Carbon-doped crystals that contain nitrogen: calculated maximum atomic spin moment and gap between filled and empty levels

In the following table you will find 12 carbon-doped crystals that contain nitrogen together with their maximum atomic spin moment and gap between filled and empty levels. All of these numbers were calculated with PBE in GPAW 26.7.0. Before these calculations, I relaxed the crystal structures with PBEsol.

| crystal | crystal structure | defect | max. spin moment of an atom (μB) | gap between filled and empty levels (eV) |
|---|---|---|---|---|
| Ge2SiN4 | Pm | C-doped, cell of 28 atoms | 0.243 | 0.621 |
| Al3Ga3P2N4 | Cm | C-doped, cell of 36 atoms | 0.134 | 0.000 |
| Si3Ge3N8 | Pm | C-doped, cell of 28 atoms | 0.226 | 0.520 |
| MgSiN2 | Pna2_1 | C-doped, cell of 32 atoms | 0.195 | 0.444 |
| GaAlN2 | P3m1 | C-doped, cell of 36 atoms | 0.147 | 0.000 |
| Ge2SnN4 | Imma | C-doped, cell of 28 atoms | 0.164 | 0.000 |
| Si2GeN4 | P2_1/m | C-doped, cell of 28 atoms | 0.233 | 0.462 |
| Si3N4 | P6_3/m | C-doped, cell of 28 atoms | 0.229 | 0.368 |
| TaNO | P2_1/c | C-doped, cell of 24 atoms | 0.142 | 0.000 |
| Ge3Sn3N8 | R3 | C-doped, cell of 28 atoms | 0.236 | 0.644 |
| Li4NF | I4_1/a | C-doped, cell of 48 atoms | 0.200 | 0.315 |
| BN | – | C-doped, sheet, cell of 32 atoms | 0.184 | 0.607 |

Crystals with a larger gap between filled and empty levels mostly have a larger maximum atomic spin moment as well. C-doped BN and C-doped Si3N4 go against this: with 0.607 eV against 0.368 eV, C-doped BN has the larger gap between filled and empty levels, while its maximum atomic spin moment (0.184 μB) is smaller than that of C-doped Si3N4 (0.229 μB). The 5 crystals that contain silicon have a mean gap between filled and empty levels of 0.483 eV, the others one of 0.224 eV.